### Table of formation energy, Poisson's ratio, transverse speed of sound and longitudinal speed of sound for crystals of four elements

For 12 crystals of four elements, we calculated the formation energy, Poisson's ratio, transverse speed of sound and longitudinal speed of sound with PET-OMAD-S+D3(BJ), using UPET, and collect the results in the following table.

\begin{tabular}{lrrrr}
\hline
crystal & formation energy (eV/atom) & Poisson's ratio & transverse speed of sound (km/s) & longitudinal speed of sound (km/s) \\
\hline
Y2Al5InN8 (R-3m) & -1.24 & 0.222 & 5.1 & 8.55 \\
YScGa2N4 (R-3m) & -1.13 & 0.331 & 3.5 & 6.99 \\
Zn2GeSnN4 (Pc) & -0.27 & 0.297 & 3.4 & 6.40 \\
AlGaInP3 (P3m1) & -0.33 & 0.299 & 3.0 & 5.69 \\
MgZn5Al4N8 (C2) & -0.65 & 0.297 & 2.8 & 5.13 \\
AlGaIn4P6 (P3m1) & -0.22 & 0.308 & 2.7 & 5.12 \\
Ti2Pt2SiGe (P-4m2) & -0.92 & 0.335 & 2.6 & 5.25 \\
Al2InSbAs2 (I-4m2) & -0.16 & 0.297 & 2.5 & 4.60 \\
Ga4In4As7P (Pm) & -0.19 & 0.298 & 2.3 & 4.33 \\
In6SbAs2P3 (P31m) & -0.09 & 0.323 & 2.1 & 4.15 \\
In6Sb2As3P (P31m) & -0.07 & 0.323 & 2.0 & 3.84 \\
MgZnCd2Se4 (Amm2) & -0.67 & 0.368 & 1.8 & 3.88 \\
\hline
\end{tabular}

In most cases, a higher formation energy goes together with a lower longitudinal speed of sound. The trend does not hold for AlGaIn4P6 and MgZnCd2Se4. Although AlGaIn4P6 has the higher formation energy of the two (-0.22 eV/atom against -0.67 eV/atom), its longitudinal speed of sound is higher than that of MgZnCd2Se4 (5.12 km/s against 3.88 km/s). The comparison of Zn2GeSnN4 with MgZn5Al4N8 gives a further counterexample. The formation energy is higher for Zn2GeSnN4 (-0.27 eV/atom) than for MgZn5Al4N8 (-0.65 eV/atom), while the longitudinal speed of sound is higher for Zn2GeSnN4 (6.40 km/s) than for MgZn5Al4N8 (5.13 km/s). Among the crystals in the table, In6Sb2As3P has the highest formation energy (-0.07 eV/atom) and Y2Al5InN8 has the lowest formation energy (-1.24 eV/atom). For the 4 crystals that contain arsenic, the mean formation energy comes to -0.13 eV/atom. The other crystals give a mean of -0.68 eV/atom. The calculations do not establish that every crystal listed can be made, and some of them exist only on paper.